## Computed values of mean nearest-neighbour distance, work function, density of states near the Fermi level and surface energy for films with (010) faces

For 8 films with (010) faces, the table gives the mean nearest-neighbour distance, work function, density of states near the Fermi level and surface energy as calculated with PBEsol in VASP 6.6.1.

| crystal | crystal structure | film | mean nearest-neighbour distance (Å) | work function (eV) | DOS within 0.2 eV of the Fermi level (states/eV per atom) | surface energy (J/m²) |
|---|---|---|---|---|---|---|
| ScCoSi(010) | Pnma | 5.9 Å | 2.38 | 4.1 | 0.7 | 2.275 |
| Al3Ag(010) | R-3m | 7.2 Å | 2.75 | 4.2 | 0.3 | 1.054 |
| HfTiSi4(010) | Amm2 | 7.2 Å | 2.49 | 4.6 | 0.7 | 2.166 |
| Ni3Pd(010) | P2_1/m | 7.2 Å | 2.41 | 5.0 | 1.7 | 2.306 |
| Zr4CN(010) | Cmmm | 15.3 Å | 2.25 | 3.2 | 0.7 | 2.080 |
| PdPtSi(010) | C2/m | 3.9 Å | 2.39 | 5.2 | 0.5 | 1.628 |
| CuAg2Sn(010) | P2_1/m | 4.5 Å | 2.70 | 4.5 | 0.4 | 0.864 |
| W6C5(010) | C2/m | 13.7 Å | 2.12 | 4.7 | 0.5 | 3.089 |

The highest surface energy in the table belongs to W6C5(010), the lowest surface energy to CuAg2Sn(010). A larger mean nearest-neighbour distance is, for the most part, accompanied by a lower surface energy. The tendency does not hold for Ni3Pd(010) and Zr4CN(010). Although Ni3Pd(010) has a larger mean nearest-neighbour distance (2.41 Å, compared with 2.25 Å), its surface energy is higher: 2.306 J/m² against 2.080 J/m².